For 7 films with (110) faces we now have mean nearest-neighbour distance and surface energy, calculated at the MACE-MPA-0 level in MACE 0.3.16. They are all in the table.

```
crystal          crystal structure    film  mean nearest-neighbour distance (Å)  surface energy (J/m²)
InPd(110)                CsCl type   6.9 Å                               2.8052                   0.67
NiRu2Si2Ge(110)             P4/mmm   8.4 Å                               2.4441                   1.01
TiNiCu(110)                   I4mm   4.4 Å                               2.3728                   1.59
AlRu(110)                CsCl type   8.5 Å                               2.5910                   2.28
Mg2CdAu(110)               Heusler   4.7 Å                               2.8666                   0.58
Na2CdSi(110)                 F-43m  12.3 Å                               2.8877                   0.31
MgO(110)               zinc blende  11.4 Å                               1.9547                   1.38
```

The mean nearest-neighbour distance runs from 1.9547 Å for MgO(110) up to 2.8877 Å for Na2CdSi(110). Mean nearest-neighbour distance and surface energy tend to move in opposite directions here: where the mean nearest-neighbour distance is larger, the surface energy is mostly lower. Not every pair follows it. For AlRu(110) the mean nearest-neighbour distance is 2.5910 Å and for MgO(110) it is 1.9547 Å, but the surface energy of AlRu(110) (2.28 J/m²) is higher than that of MgO(110) (1.38 J/m²).